Calculated mean nearest-neighbour distance and density of 12 crystals of space group Pmmn. Method MACE-MPA-0, program MACE. Unlike the other columns, mean atomic mass follows directly from the formula.

| crystal | mean atomic mass (u) | mean nearest-neighbour distance (Å) | density (g/cm³) |
|---|---|---|---|
| TaNi3 | 89.3 | 2.539 | 12.0 |
| RuB2 | 40.9 | 1.906 | 7.6 |
| AlAg | 67.4 | 2.709 | 6.7 |
| RbNa2BO3 | 27.2 | 1.887 | 3.2 |
| IrRu | 146.6 | 2.687 | 17.3 |
| Ni4SiGe | 55.9 | 2.352 | 8.1 |
| GaSb | 95.7 | 2.894 | 6.6 |
| HfNb3Si4 | 71.2 | 2.604 | 7.3 |
| Ti2SiC | 34.0 | 2.178 | 4.3 |
| AlCu | 45.3 | 2.524 | 5.5 |
| Hf2SiC | 99.3 | 2.336 | 10.6 |
| Zr2SiC | 55.6 | 2.371 | 5.8 |

Mean nearest-neighbour distance is largest for GaSb (2.894 Å) and smallest for RbNa2BO3 (1.887 Å). Crystals with a higher mean atomic mass mostly have a larger mean nearest-neighbour distance. Against the trend, Hf2SiC has a higher mean atomic mass than AlAg, 99.3 u against 67.4 u, while its mean nearest-neighbour distance of 2.336 Å is smaller than the 2.709 Å of AlAg. Ti2SiC 2.178 Å, Zr2SiC 2.371 Å, Hf2SiC 2.336 Å: only one element changes, down a group, and mean nearest-neighbour distance does not move one way only.